# Calculated values of band gap, ionisation energy and electron affinity for films with (100) faces

Using VASP, revTPSS calculations were carried out for 9 films with (100) faces. The table holds their calculated band gap, ionisation energy and electron affinity. All structures were taken from prior relaxations with PBEsol.

| crystal | crystal structure | film | band gap (eV) | ionisation energy (eV) | electron affinity (eV) |
|---|---|---|---|---|---|
| CsHF2(100) | – | 9 Å, F at the surface | 6.669 | 7.48 | 0.81 |
| SiO2(100) | P4_12_12 | 7.6 Å | 5.897 | 8.04 | 2.14 |
| YSc2InN4(100) | I-4m2 | 6.9 Å | 0.988 | 3.64 | 2.66 |
| PbBr2(100) | rutile | 17.6 Å | 2.764 | 6.62 | 3.85 |
| TaNbO5(100) | Pmn2_1 | 9.6 Å | 2.190 | 6.16 | 3.97 |
| In3AsPN(100) | Imm2 | 4.0 Å | 0.454 | 4.69 | 4.23 |
| In2TeS(100) | Pmn2_1 | 8.4 Å | 1.008 | 5.34 | 4.33 |
| Al2InAs2P(100) | I-4m2 | 10.1 Å | 0.640 | 5.17 | 4.54 |
| TiO2(100) | Pbcn | 9.1 Å | 2.552 | 7.79 | 5.24 |

Crystals with a larger band gap mostly had a higher ionisation energy as well. Against this, CsHF2(100) had a larger band gap than SiO2(100) (6.669 eV and 5.897 eV), while its ionisation energy was lower (7.48 eV and 8.04 eV). SiO2(100) had the highest ionisation energy, at 8.04 eV, and YSc2InN4(100) the lowest, at 3.64 eV.